The table below lists the densities of states near the Fermi level of 11 crystals that contain tin, as calculated with LDA in GPAW. Before these calculations, the structures were relaxed with r2SCAN+rVV10. The mean atomic mass needs no calculation of this kind, since it follows from the formula alone. Calculations of this kind do not show whether all of these crystals can actually be made, and some of them exist only on paper.

| crystal | mean atomic mass (u) | DOS within 0.2 eV of the Fermi level (states/eV per atom) |
|---|---|---|
| MoSnSe4 (P2/m) | 88.4 | 0.60 |
| SnSbBr (P3m1) | 106.8 | 0.36 |
| ReSnSe4 (P2/m) | 103.5 | 0.74 |
| HgSnTeSe (P-6m2) | 131.5 | 0.34 |
| MoSnTe4 (P2/m) | 120.8 | 0.67 |
| ReSnS4 (P2/m) | 72.2 | 0.64 |
| CdSnTeSe (Pm) | 109.4 | 0.20 |
| MoSnTeSe3 (P3m1) | 96.5 | 0.32 |
| ReSnTe4 (P2/m) | 135.9 | 0.53 |
| Sn2TeSe3 (P3m1) | 100.3 | 0.52 |
| MoSnS4 (P2/m) | 57.1 | 0.41 |

The density of states near the Fermi level ranges from 0.20 states/eV per atom for CdSnTeSe to 0.74 states/eV per atom for ReSnSe4. The density of states near the Fermi level and the mean atomic mass of these crystals do not appear to be related in any clear way. In the series ReSnS4 0.64 states/eV per atom, ReSnSe4 0.74 states/eV per atom, ReSnTe4 0.53 states/eV per atom, only one element changes, moving down its group, but the density of states near the Fermi level neither rises nor falls all the way.